Calculated maximum shift of a host atom and outward shift of the neighbours for tellurium vacancies in crystals that contain selenium

The table below lists the maximum shift of a host atom and outward shift of the neighbours of 10 tellurium vacancies in crystals that contain selenium, all calculated with PET-OMat-S in UPET.

```
crystal      crystal structure                                                       defect  max. shift of a host atom (Å)  mean outward shift of neighbours (Å)
Zn4Te3Se                  Amm2                   Te vacancy (site 2 of 2), cell of 31 atoms                          1.339                                 −0.20
Sb6Te8Se                    Cm                   Te vacancy (site 2 of 8), cell of 29 atoms                          0.778                                 −0.13
Ge4Te3Se                    Pm                   Te vacancy (site 2 of 2), cell of 31 atoms                          0.776                                 −0.28
HfPtTe2Se2                   –  Te vacancy (next to 1 Hf and 2 Pt), sheet, cell of 35 atoms                          0.614                                 −0.08
Bi4Te5Se                     –            Te vacancy (site 1 of 3), sheet, cell of 19 atoms                          0.450                                 −0.09
BiSb3Te4Se2                  –            Te vacancy (site 1 of 4), sheet, cell of 19 atoms                          0.285                                 −0.07
Sb2Te2Se                     –                          Te vacancy, sheet, cell of 34 atoms                          0.203                                  0.10
Cr2TeSe                  P-3m1                                 Te vacancy, cell of 31 atoms                          0.114                                  0.02
Pt3Te4Se2                   Cm                   Te vacancy (site 3 of 4), cell of 26 atoms                          0.106                                  0.06
PtTeSe                    P3m1                                 Te vacancy, cell of 26 atoms                          0.075                                  0.02
```

At one end of the range sits the Te vacancy in Zn4Te3Se, whose maximum shift of a host atom is 1.339 Å, and at the other end sits the Te vacancy in PtTeSe, with 0.075 Å. The maximum shift of a host atom and the outward shift of the neighbours broadly move in opposite directions: a larger maximum shift of a host atom usually comes with a smaller outward shift of the neighbours. A counterexample is the Te vacancy in Sb2Te2Se, whose maximum shift of a host atom (0.203 Å) is larger than that of the Te vacancy in PtTeSe (0.075 Å) but whose outward shift of the neighbours (0.10 Å) is larger than the value for the Te vacancy in PtTeSe (0.02 Å).